### Computed substitution energy and change in volume per atom for point defects in crystals that contain gallium

For 13 point defects in crystals that contain gallium, the substitution energy and change in volume per atom were calculated with PET-MAD-S 1.6+D3(BJ) using UPET and are given below.

| crystal | crystal structure | defect | substitution energy (eV) | change in volume (%) |
|---|---|---|---|---|
| Ga2SbP | P-4m2 | Te-doped, cell of 32 atoms | 0.235 | 2.638 |
| Ga3AgAs2Se2 | P-4m2 | Pb-doped, cell of 32 atoms | 1.609 | 2.484 |
| GaAs | zinc blende | Pb-doped, cell of 32 atoms | 1.591 | 2.467 |
| GaBP2 | R3m | Cd-doped, cell of 28 atoms | 2.116 | 1.295 |
| GaIn3Te2Se2 | P3m1 | Pb-doped, cell of 32 atoms | 1.147 | 1.223 |
| GaSb | zinc blende | Mg-doped, cell of 32 atoms | 0.105 | 1.010 |
| GaCuSe2 | I-42d | Zn-doped, cell of 40 atoms | -0.485 | 0.648 |
| GaInCu2Se4 | I-4 | Ge-doped, cell of 32 atoms | 1.649 | 0.399 |
| GaP | R-3m | As-doped, +0.75% biaxial strain in the (0001) plane, cell of 28 atoms | 0.219 | 0.373 |
| Ga5AsP4 | Cm | Ge-doped, cell of 30 atoms | 1.110 | 0.075 |
| Y2ScGaN4 | R-3m | Ca-doped, cell of 32 atoms | 1.942 | -0.310 |
| GaCuTe2 | I-42d | Zn-doped, cell of 32 atoms | -0.070 | -0.414 |
| GaAl3As4 | P-43m | Be-doped, cell of 32 atoms | 0.625 | -1.693 |

Among these crystals, the change in volume per atom is largest for Te-doped Ga2SbP, at 2.638 %, and smallest for Be-doped GaAl3As4, at -1.693 %. The substitution energy does not follow the change in volume per atom in any clear way here.